Computed volume per atom, Debye temperature and Poisson's ratio across crystals of two elements

For 14 crystals of two elements, the volume per atom, Debye temperature and Poisson's ratio were calculated in UPET 0.3.1 at the PET-MAD-S 1.6 level and are listed below.

```
crystal	structure	volume per atom (Å³)	elastic Debye temperature (K)	Poisson's ratio
Ge3Sn2	Cm	27.7	248	0.2663
Nb2Mo	P-3m1	17.3	268	0.3710
NbP	NiAs type	15.9	547	0.2299
BN	wurtzite	5.9	1871	0.1162
YGa2	P6/mmm	20.7	331	0.2431
Nb3Te4	P6_3/m	26.5	230	0.2631
CdO	zinc blende	16.2	192	0.4400
CdTe	P6_422	31.4	171	0.3300
ZrOs	CsCl type	17.5	304	0.3111
Ge3Sb4	P6_3/m	34.0	142	0.3541
HfC	rock salt	12.5	528	0.1835
CaB6	Pm-3m	10.1	926	0.2315
Si9Ge5	Cm	21.0	455	0.2436
Rh9Mo	P-6m2	14.0	410	0.3102
```

At the top of the volume per atom range sits Ge3Sb4 with 34.0 Å³. At the bottom is BN with 5.9 Å³. Where volume per atom is larger, Debye temperature is usually lower.

One exception: Si9Ge5 has the larger volume per atom (21.0 Å³ against 16.2 Å³ for CdO), yet its Debye temperature (455 K) is higher than that of CdO (192 K). YGa2 and Nb2Mo form a further exception. YGa2 has the larger volume per atom (20.7 Å³ against 17.3 Å³), yet its Debye temperature (331 K) is higher than that of Nb2Mo (268 K). The 3 crystals that contain germanium have a mean volume per atom of 27.6 Å³. The others average 17.1 Å³.